Crystals of three elements compared by Debye temperature, Poisson's ratio and longitudinal speed of sound

The table lists Debye temperature, Poisson's ratio and longitudinal speed of sound for 12 crystals of three elements. All values were calculated with rigid-ion Morse in LAMMPS.

```
crystal  structure  elastic Debye temperature (K)  Poisson's ratio  longitudinal speed of sound (km/s)
TiSiO4       I-4m2                          744.9           0.3247                                9.50
CrFeO3         R32                          719.4           0.2900                                8.48
ZrTiO4        R-3m                          656.0           0.3314                                8.57
GeSnO4      P2_1/c                          631.6           0.2987                                7.64
CaZn3O4      Pm-3m                          588.3           0.2510                                6.78
Mg2SnO4       Imma                          536.9           0.3056                                6.91
MgTiO3        C2/c                          506.3           0.2622                                6.17
BaZr2O5       C2/m                          468.0           0.2795                                6.34
TiSiO4        Fmmm                          431.6           0.3909                                8.33
BaSiO3        Amm2                          428.1           0.2702                                5.46
BaSr2O3      P-3m1                          325.7           0.2742                                4.63
Ba2MnO3       C2/c                          276.0           0.3028                                4.11
```

No crystal in the table exceeds TiSiO4 (I-4m2) in Debye temperature, at 744.9 K. None falls below Ba2MnO3, at 276.0 K. Longitudinal speed of sound and Debye temperature go together, as a rule. A higher longitudinal speed of sound mostly comes with a higher Debye temperature. Exceptions exist. Take TiSiO4 (Fmmm): its longitudinal speed of sound, 8.33 km/s, is higher than that of CaZn3O4, 6.78 km/s. Yet its Debye temperature, 431.6 K, is lower than that of CaZn3O4, 588.3 K. In longitudinal speed of sound, CrFeO3 and TiSiO4 (Fmmm) are close, at 8.48 km/s and 8.33 km/s. In Debye temperature they are far apart, at 719.4 K and 431.6 K. The 4 crystals that contain barium have a mean Debye temperature of 374.4 K. The others average 601.9 K.